Here we have 10 point defects in crystals that contain oxygen. Their distance to the site's neighbours and change in volume per atom were computed with HISS+SOC, using the unnamed code.

| crystal | crystal structure | defect | mean distance to neighbours (Å) | change in volume (%) |
|---|---|---|---|---|
| MgBi2O6 | P4_2/mnm | 25% As | 1.836 | -6.76 |
| IrO2 | P4_2/mnm | Be-doped, cell of 24 atoms | 1.907 | -3.02 |
| BaTiO3 | P4mm | Sr-doped, cell of 40 atoms | 2.784 | -1.11 |
| Ta2O5 | Pmmn | 6.25% V | 1.904 | -0.81 |
| LaAsO4 | I4_1/a | P-doped, cell of 60 atoms | 1.541 | -0.66 |
| Bi2SeO2 | I4/mmm | 7.69% Te | 3.557 | 0.84 |
| La2Zn2SbAsO2 | P4mm | Cd-doped, cell of 32 atoms | 2.855 | 1.08 |
| Bi2TeO2 | I4/mmm | 25% Sb | 2.096 | 1.63 |
| BaMg2P2O8 | R-3 | 25% As | 1.670 | 2.08 |
| ZnAl2O4 | spinel | 25% Se | 2.133 | 3.75 |

Sorting the table by change in volume per atom does not bring the distance to the site's neighbours into any clear order. The largest distance to the site's neighbours in the table belongs to Bi2SeO2 with 7.69% Te (3.557 Å), the smallest to P-doped LaAsO4 (1.541 Å).